All values in the table were calculated with revTPSS in VASP 6.6.1 and give the band gap and electron affinity of 12 films that contain selenium. The calculations use structures previously relaxed with PBE.

| crystal | crystal structure | film | band gap (eV) | electron affinity (eV) |
|---|---|---|---|---|
| In2CdSe4(101) | I-42m | 15.9 Å | 1.0 | 4.847 |
| ZnHg4Se5(11-20) | R3m | 6.5 Å | 1.0 | 4.522 |
| Lu2Sc2SeO5(001) | – | 12 Å, Se at the surface | 0.5 | 4.417 |
| Y2Al2SeO5(11-20) | – | 11 Å, Se at the surface | 2.8 | 4.314 |
| GeSe2(100) | Fdd2 | 12.7 Å | 1.3 | 4.223 |
| Cd2SeS(11-20) | P3m1 | 8.6 Å | 1.8 | 4.187 |
| Cd3TeSeS(010) | Imm2 | 8.9 Å | 1.3 | 4.160 |
| Si5Se2O8(0001) | – | 9 Å, Se at the surface | 2.6 | 3.926 |
| CdPbTeSe(11-20) | R3m | 8.7 Å | 1.8 | 3.383 |
| PbSe(110) | rock salt | 4.4 Å | 1.7 | 3.128 |
| Mg2SeS(11-20) | P3m1 | 10.4 Å | 3.3 | 3.077 |
| Li4SeS(11-20) | R-3m | 6.2 Å | 3.3 | 2.041 |

Crystals with a larger band gap tend to have a smaller electron affinity. Y2Al2SeO5(11-20) runs against this tendency: its band gap is larger than that of PbSe(110) (2.8 eV vs. 1.7 eV), but its electron affinity is larger (4.314 eV vs. 3.128 eV). The 4 crystals that contain sulfur have a mean band gap of 2.4 eV, the others one of 1.6 eV.